Crystals of the CsCl type and their computed density and lattice parameter a

For 8 crystals of the CsCl type I ran SevenNet-0 calculations in SevenNet. The table shows the resulting density and lattice parameter a.

| crystal | density (g/cm³) | a (Å) |
|---|---|---|
| LiCu | 4.640 | 2.9329 |
| SrCd | 4.881 | 4.0827 |
| AlFe | 5.814 | 2.8706 |
| GdCu | 8.487 | 3.5089 |
| ZnNi | 8.570 | 2.8862 |
| MnPd | 8.756 | 3.1278 |
| YIr | 11.491 | 3.4377 |
| LuAu | 14.024 | 3.5314 |

I get the highest density for LuAu, 14.024 g/cm³, and the lowest density for LiCu, 4.640 g/cm³. I can't see any clear relation between the density and the lattice parameter a in this table.